# Computed Young's modulus, Debye temperature and elastic constant C11 for crystals that contain titanium

The table lists 11 crystals that contain titanium. For each crystal it gives the Young's modulus, Debye temperature and elastic constant C11. All values were calculated with r2SCAN in the unnamed code.

```json
[
  {"crystal": "Ti2NbCN2", "structure": "P3m1", "Young's modulus (GPa)": 477.0, "elastic Debye temperature (K)": 849.01, "C11 (GPa)": 544},
  {"crystal": "Ti3SiC2", "structure": "P6_3/mmc", "Young's modulus (GPa)": 357.6, "elastic Debye temperature (K)": 827.38, "C11 (GPa)": 384},
  {"crystal": "ZrHfTi2N4", "structure": "I-4m2", "Young's modulus (GPa)": 427.8, "elastic Debye temperature (K)": 688.76, "C11 (GPa)": 575},
  {"crystal": "HfTi2NbN4", "structure": "P-6m2", "Young's modulus (GPa)": 405.9, "elastic Debye temperature (K)": 659.99, "C11 (GPa)": 561},
  {"crystal": "Sr3Ti2RuO9", "structure": "P-3m1", "Young's modulus (GPa)": 272.8, "elastic Debye temperature (K)": 636.61, "C11 (GPa)": 332},
  {"crystal": "BaTiO3", "structure": "cubic perovskite", "Young's modulus (GPa)": 292.6, "elastic Debye temperature (K)": 624.57, "C11 (GPa)": 315},
  {"crystal": "TiAl", "structure": "P4/mmm", "Young's modulus (GPa)": 194.1, "elastic Debye temperature (K)": 589.75, "C11 (GPa)": 213},
  {"crystal": "Ti2AlRu", "structure": "P4/mmm", "Young's modulus (GPa)": 162.0, "elastic Debye temperature (K)": 424.62, "C11 (GPa)": 239},
  {"crystal": "TiMo3", "structure": "Pm-3n", "Young's modulus (GPa)": 194.4, "elastic Debye temperature (K)": 380.80, "C11 (GPa)": 420},
  {"crystal": "Ti2Pb2O5", "structure": "P4/mmm", "Young's modulus (GPa)": 140.0, "elastic Debye temperature (K)": 363.28, "C11 (GPa)": 286},
  {"crystal": "Ti3Co4Cu", "structure": "R-3m", "Young's modulus (GPa)": 128.8, "elastic Debye temperature (K)": 362.00, "C11 (GPa)": 309}
]
```

Of all crystals here, Ti2NbCN2 has the highest Young's modulus. Its value is 477.0 GPa. The lowest Young's modulus is that of Ti3Co4Cu, at 128.8 GPa. The Young's modulus mostly grows with the Debye temperature. A few crystals may break this pattern.

Ti3SiC2 and ZrHfTi2N4 go against this tendency. Ti3SiC2 has the higher Debye temperature, 827.38 K against 688.76 K. Yet its Young's modulus is lower, 357.6 GPa against 427.8 GPa. Consider the 3 crystals that contain nitrogen. On average their Young's modulus is 436.9 GPa. The other crystals average 217.8 GPa.